**Effective electron mass, effective hole mass and mean nearest-neighbour distance for crystals that contain phosphorus**

Listed below are 12 crystals that contain phosphorus with their effective electron mass, effective hole mass and mean nearest-neighbour distance, all calculated with PBEsol in VASP.

```
crystal,electron mass (mₑ),hole mass (mₑ),mean nearest-neighbour distance (Å)
MgGePN (P3m1),0.32,0.3,2.017
Ga4As2PN (I-4),0.06,0.2,2.152
Ga4InAs2P3 (R3m),0.06,0.1,2.389
Al7As3P4 (R3m),0.32,0.4,2.393
Ga5As4P (I-4m2),0.04,0.1,2.426
Al8As7P (P3m1),0.30,0.3,2.431
AlGaIn4P6 (P1),0.09,0.2,2.437
Ga2In3AsP4 (Imm2),0.05,0.1,2.455
Al8Sb4AsP3 (I-4m2),0.18,0.2,2.476
Al8Ga2Sb5AsP4 (C2),0.17,0.2,2.478
GaIn2AsP2 (I-4m2),0.04,0.1,2.483
SrLa2P2Cl2 (Cc),1.38,0.7,2.871
```

Values of mean nearest-neighbour distance range from 2.017 Å for MgGePN up to 2.871 Å for SrLa2P2Cl2. Comparing mean nearest-neighbour distance with effective hole mass across the entries reveals no clear pattern. For Al7As3P4 and Ga5As4P, the mean nearest-neighbour distance hardly differs (2.393 Å against 2.426 Å), while the effective hole mass does (0.4 mₑ against 0.1 mₑ).